The table lists the volume per atom and density of 8 crystals of space group I4/mmm that contain fluorine, calculated with r2SCAN in VASP 6.6.1. Unlike the other columns, the mean atomic mass comes from the formula, not from the calculations.

```
crystal      mean atomic mass (u)  volume per atom (Å³)  density (g/cm³)
ZrF2                        43.07                12.678            5.642
Ba2GaInO4F2                 56.12                14.057            6.629
Ba2NiF6                     49.70                14.803            5.576
Ba2PdF6                     55.01                15.746            5.801
Ba2PtF6                     64.86                16.036            6.716
NbCrF6                      32.36                17.077            3.147
Ag5I4F                     106.59                27.775            6.373
Na3ScBr4F2                  47.15                34.970            2.239
```

- Among these crystals, the density is highest for Ba2PtF6 (6.716 g/cm³) and lowest for Na3ScBr4F2 (2.239 g/cm³).
- Ordered by density, the crystals fall roughly into the same order of mean atomic mass.
- ZrF2 is an exception: its density is higher than that of Ba2NiF6 (5.642 g/cm³ against 5.576 g/cm³), yet its mean atomic mass is lower (43.07 u against 49.70 u).
- The density of a crystal is its mean atomic mass over its volume per atom. For mass in u and volume in Å³, the factor 1.6605 converts the quotient to g/cm³.
- Replacing one element by its heavier group neighbours raises the density at every step: Ba2NiF6 5.576 g/cm³, Ba2PdF6 5.801 g/cm³, Ba2PtF6 6.716 g/cm³.
- Averaged over the 4 crystals that contain barium, the density is 6.181 g/cm³, against 4.350 g/cm³ for the rest.